Maximum zone-centre phonon frequency without LO shift and elastic constant C11 of crystals of space group P4/mmm that contain palladium

The maximum zone-centre phonon frequency without LO shift and elastic constant C11 tabulated here were calculated for 16 crystals of space group P4/mmm that contain palladium. The calculations used PBEsol and were run in VASP.

| crystal | max. phonon at Γ, no LO shift (cm⁻¹) | C11 (GPa) |
|---|---|---|
| PdGeO2 | 619.1 | 362.8 |
| Zr2NiPd | 207.9 | 155.9 |
| K2PdBr4 | 258.1 | 27.4 |
| AgPd2Sn | 188.6 | 199.7 |
| AuPd2Sn | 177.4 | 207.5 |
| PdMoSi2 | 340.3 | 260.4 |
| AuPd | 195.4 | 256.4 |
| VPd | 239.9 | 438.5 |
| PdPt | 215.0 | 370.1 |
| Y3Zn2Pd | 175.7 | 119.5 |
| InAu2Pd | 164.9 | 182.4 |
| Mg2ZnPd | 297.3 | 98.4 |
| Rb2PdBr4 | 254.7 | 21.0 |
| NiPd | 255.2 | 319.9 |
| FePdPt2 | 220.0 | 320.1 |
| FePd3 | 260.7 | 339.6 |

The maximum zone-centre phonon frequency without LO shift ranges from 164.9 cm⁻¹ for InAu2Pd up to 619.1 cm⁻¹ for PdGeO2. Within this set, knowing the maximum zone-centre phonon frequency without LO shift of a crystal says little about its elastic constant C11. Rb2PdBr4 and NiPd are practically level in maximum zone-centre phonon frequency without LO shift, with 254.7 cm⁻¹ and 255.2 cm⁻¹, yet their elastic constant C11 differs clearly, being 21.0 GPa for the former and 319.9 GPa for the latter.